Ionisation energy and electron affinity of sheets that contain selenium

Here we have calculated the ionisation energy and electron affinity for 15 sheets that contain selenium, using LDA as the method and SIESTA 5.4.2 as the program, and collected the results in a table. Before these calculations, the crystal structures had already been relaxed with a different method, PBE+D3(BJ).

```
crystal                      form  ionisation energy (eV)  electron affinity (eV)
TiSeS                    2 layers                   6.460                   6.199
HfSe2        parallel, Se over Se                   6.438                   5.947
SnSeS                single layer                   6.383                   5.535
SnSe2                    2 layers                   6.160                   5.585
Pt3Se4S2             single layer                   6.057                   4.620
Bi2Se3                   2 layers                   5.904                   5.452
ZrHf2Se6                 2 layers                   5.787                   5.461
W2SeS3                   2 layers                   5.768                   4.444
Pt4SnSe10            single layer                   5.714                   4.757
WSe2                 single layer                   5.590                   3.881
PtSnSe2S2                3 layers                   5.485                   5.122
BiSbTe2Se            single layer                   5.332                   4.563
PtSe2                    2 layers                   5.159                   4.967
MnBi2Te2Se2              2 layers                   4.829                   4.175
WTeSe                    2 layers                   4.291                   3.537
```

As a rule of thumb for this table, a higher ionisation energy mostly comes with a larger electron affinity, even if not every pair of crystals follows it. We should not expect the rule to hold for every pair. For W2SeS3 and PtSe2, the ionisation energy values are 5.768 eV and 5.159 eV, so W2SeS3 has the higher one, but the electron affinity values are 4.444 eV and 4.967 eV, and the electron affinity of W2SeS3 is smaller. If we separate the crystals that contain tungsten from the others, we find a mean electron affinity of 3.954 eV for these 3 and 5.199 eV for the remaining ones.